## Calculated density of states near the Fermi level and work function of films with (11-20) faces

What follows are 15 films with (11-20) faces with their density of states near the Fermi level and work function. Every value comes from our own PBE calculations in CP2K. Before these calculations, all structures had been relaxed with PBEsol.

\begin{tabular}{lrrrr}
\hline
crystal & crystal structure & film & DOS within 0.2 eV of the Fermi level (states/eV per atom) & work function (eV) \\
\hline
Zr2CN(11-20) & R-3m & 9.8 Å & 0.4 & 3.093 \\
Ti2NO(11-20) & R-3m & 4.5 Å & 0.8 & 3.231 \\
TiMoC(11-20) & P3m1 & 6.0 Å & 0.9 & 3.429 \\
HfTiCN(11-20) & R3m & 4.7 Å & 0.3 & 3.485 \\
CaMgSi2Ge2(11-20) & R3m & 5.8 Å & 0.5 & 3.804 \\
LaTiAl4(11-20) & P6/mmm & 6.7 Å & 0.7 & 3.922 \\
TiRh(11-20) & WC type & 7.1 Å & 1.5 & 3.950 \\
NbSiC2(11-20) & R3m & 8.0 Å & 0.3 & 3.964 \\
VN(11-20) & WC type & 8.1 Å & 0.6 & 4.050 \\
TaNbN2(11-20) & P-6m2 & 4.4 Å & 0.7 & 4.090 \\
RuMo(11-20) & WC type & 4.1 Å & 1.3 & 4.097 \\
TaGe2Sb(11-20) & R3m & 5.5 Å & 0.6 & 4.354 \\
NbSi2B(11-20) & R3m & 4.7 Å & 0.5 & 4.393 \\
GaCuPtAs(11-20) & P3m1 & 3.8 Å & 0.5 & 4.496 \\
NiRu2(11-20) & P-3m1 & 5.3 Å & 1.4 & 4.504 \\
\hline
\end{tabular}

Do not look for a trend between the density of states near the Fermi level and the work function here, because the table does not show one.